For 9 crystals that contain oxygen, band gaps were calculated with r2SCANh, using VASP 6.6.1. Atomic positions and cells were first relaxed with PBE. The mean atomic mass is not a calculated result. It follows from the formula.

```
crystal,structure,band gap (eV),mean atomic mass (u)
VGaSb4O10,Cm,3.06,47.98
BaTeO4,I4_1/a,4.14,54.82
ZrHf2TiO8,Amm2,3.96,52.01
W2MoO9,Cmmm,1.13,50.64
ScBiO3,R3c,4.19,60.39
ZrHfO4,Pban,5.70,55.62
ZrAl2PbO6,R32,3.29,44.84
ZrHf2SiO8,Amm2,4.96,50.36
ZnAl2O4,spinel,5.45,26.19
```

The band gap is largest for ZrHfO4, at 5.70 eV, and smallest for W2MoO9, at 1.13 eV. Sorting by the mean atomic mass leaves the band gap without a clear pattern.